Computed change in volume per atom, distance to the site's neighbours and substitution energy for gallium-doped crystals

For 16 gallium-doped crystals, the table gives the change in volume per atom, distance to the site's neighbours and substitution energy as calculated with PET-OMAD-S in UPET.

```
crystal	crystal structure	defect	change in volume (%)	mean distance to neighbours (Å)	substitution energy (eV)
Ta3Al5	P4/mmm	Ga-doped, cell of 32 atoms	0.0	2.833	0.03
Si4Ge3C	P-43m	Ga-doped, cell of 32 atoms	0.5	2.107	0.10
MgCu2SiS4	Pmn2_1	Ga-doped, cell of 32 atoms	1.0	2.266	0.31
InMo6As	Pm-3	Ga-doped, cell of 32 atoms	-1.1	2.739	-1.51
HgPd	P4/mmm	Ga-doped, cell of 32 atoms	-0.8	2.821	-0.57
La4Pb3	I-43d	Ga-doped, cell of 28 atoms	-1.2	3.234	0.12
Ni3Pd2Pt3Si4	Pm	Ga-doped, cell of 24 atoms	0.8	2.474	0.57
Cu2HgGeS4	Pmn2_1	Ga-doped, cell of 32 atoms	0.0	2.281	-0.71
Si7Sn	P-43m	Ga-doped, cell of 32 atoms	0.4	2.430	0.14
In4AsP3	R3m	Ga-doped, cell of 32 atoms	-1.4	2.417	-0.18
Nb4FeSi	P4/mcc	Ga-doped, cell of 24 atoms	0.6	2.673	0.91
TaWSi2Ge2	Amm2	Ga-doped, cell of 36 atoms	0.0	2.696	0.14
AlInSbAs	R3m	Ga-doped, cell of 28 atoms	0.1	2.595	0.20
Ti2NbAl9	C2/m	Ga-doped, cell of 36 atoms	-0.2	2.808	-0.07
Ti2SiGe	C2/m	Ga-doped, cell of 28 atoms	0.2	2.794	0.17
TiN	rock salt	Ga-doped, cell of 32 atoms	0.2	2.085	4.18
```

In the table, the largest change in volume per atom belongs to Ga-doped MgCu2SiS4 (1.0 %) and the smallest change in volume per atom to Ga-doped In4AsP3 (-1.4 %). Crystals with a larger change in volume per atom tend to have a higher substitution energy as well. The tendency does not hold for Ga-doped Cu2HgGeS4 and Ga-doped La4Pb3: the change in volume per atom of Ga-doped Cu2HgGeS4 is larger (0.0 % against -1.2 %), but its substitution energy, -0.71 eV, is lower than that of Ga-doped La4Pb3, 0.12 eV. Ga-doped Si4Ge3C and Ga-doped AlInSbAs form another exception. Although the change in volume per atom of Ga-doped Si4Ge3C is larger (0.5 % against 0.1 %), its substitution energy is lower (0.10 eV against 0.20 eV). The 7 crystals that contain silicon have a mean change in volume per atom of 0.5 %, the others one of -0.5 %.

The defects are neutral, and their energies refer to atoms exchanged with the pure elements.